This covers 14 crystals of four elements. For each one the table gives minimum direct gap, effective hole mass and volume per atom, calculated with r2SCAN+D4 in the unnamed plane-wave code.

| crystal | structure | minimum direct gap (eV) | hole mass (mₑ) | volume per atom (Å³) |
|---|---|---|---|---|
| GaIn2As2P | Cm | 0.643 | 0.11 | 25.27 |
| RbLiIBr | R3m | 4.191 | 1.06 | 33.41 |
| MgZnCd2S4 | Pm | 2.253 | 0.54 | 22.95 |
| AlGa4InN6 | R3 | 2.203 | 0.48 | 11.71 |
| GaBAsN | P-6m2 | 0.299 | 0.11 | 17.52 |
| Al2Ga3As4P | R3m | 1.448 | 0.21 | 22.05 |
| GaInSeS | P-6m2 | 1.164 | 0.48 | 25.56 |
| Mg2GaIn3O8 | R-3m | 2.715 | 1.36 | 12.09 |
| SeC2S2N2 | Pnma | 2.610 | 2.31 | 19.40 |
| Mg2InAgS4 | I-42m | 2.252 | 0.64 | 23.34 |
| Ba2Sr2P2O | I4/mmm | 0.916 | 0.35 | 28.29 |
| SiBPN4 | R3 | 5.237 | 1.16 | 11.65 |
| LaBiTeO2 | I4mm | 1.554 | 0.61 | 21.07 |
| Al2GaSbAs2 | P3m1 | 0.437 | 0.20 | 24.71 |

Crystals with a larger effective hole mass mostly have a larger minimum direct gap as well. It's a tendency, not a rule. RbLiIBr and SeC2S2N2 are a counterexample. With 2.31 mₑ against 1.06 mₑ, SeC2S2N2 has the larger effective hole mass. But its minimum direct gap is smaller: 2.610 eV, against 4.191 eV for RbLiIBr. Group the crystals by whether they contain arsenic. The 4 that do have a mean minimum direct gap of 0.707 eV. The others come to 2.510 eV. The minimum direct gap ranges from 0.299 eV for GaBAsN to 5.237 eV for SiBPN4. Keep in mind that some of these crystals exist only on paper. The calculations do not tell us whether all of them can be made.